We calculated the density, elastic constant C12, estimated Vickers hardness and mean nearest-neighbour distance of 6 crystals that contain arsenic with HSE06 in VASP 6.6.1. The table reports the results.

| crystal | density (g/cm³) | C12 (GPa) | estimated Vickers hardness (GPa) | mean nearest-neighbour distance (Å) |
|---|---|---|---|---|
| B2AsN (P-4m2) | 4.87 | 66.85 | 28 | 1.772 |
| B2AsP (P-4m2) | 4.23 | 21.27 | 24 | 1.994 |
| B2SbAs (P-4m2) | 5.78 | 23.11 | 17 | 2.156 |
| Al4GaAs3N2 (I-4m2) | 4.18 | 59.61 | 9 | 2.212 |
| Al4GaAs3P2 (I-4m2) | 3.53 | 27.06 | 7 | 2.414 |
| Al4GaSb2As3 (I-4m2) | 4.25 | 24.41 | 6 | 2.527 |

The elastic constant C12 is highest for B2AsN (66.85 GPa). It is lowest for B2AsP (21.27 GPa). Within this set, knowing the elastic constant C12 of a crystal says little about its density.

Such calculations cannot establish that all of these crystals can be made. Some of them have only been described on paper.